The mean nearest-neighbour distance and surface energy of films with (001) faces

The following table contains the mean nearest-neighbour distance and surface energy of 11 films with (001) faces. These values were obtained by calculation with CHGNet 0.3.0, run in the chgnet package.

| crystal | crystal structure | film | mean nearest-neighbour distance (Å) | surface energy (J/m²) |
|---|---|---|---|---|
| PbS(001) | rock salt | 12.1 Å | 2.85 | 0.10 |
| Sn(001) | fcc | 9.5 Å | 3.26 | 0.20 |
| Si(001) | I4_1/amd | 10.6 Å | 2.44 | 0.26 |
| GdP(001) | rock salt | 8.5 Å | 2.83 | 0.50 |
| WSi2(001) | I4/mmm | 7.9 Å | 2.57 | 0.61 |
| ZrTi4N5(001) | I4/m | 8.6 Å | 2.08 | 0.74 |
| MoO2(001) | P4_2/mnm | 8.0 Å | 1.96 | 1.10 |
| Hf2TiN3(001) | Immm | 18.7 Å | 2.18 | 1.24 |
| Fe(001) | fcc | 8.7 Å | 2.47 | 1.50 |
| FeB(001) | Pnma | 4.0 Å | 1.89 | 1.87 |
| MoB(001) | Cmcm | 6.1 Å | 2.04 | 2.15 |

The table showed a tendency for the mean nearest-neighbour distance to be smaller in crystals where the surface energy was higher. This tendency did not hold for Fe(001) and ZrTi4N5(001). Although Fe(001) had the higher surface energy (1.50 J/m² against 0.74 J/m²), its mean nearest-neighbour distance of 2.47 Å was larger than the 2.08 Å of ZrTi4N5(001). The largest mean nearest-neighbour distance in the table was that of Sn(001) (3.26 Å), and the smallest was that of FeB(001) (1.89 Å).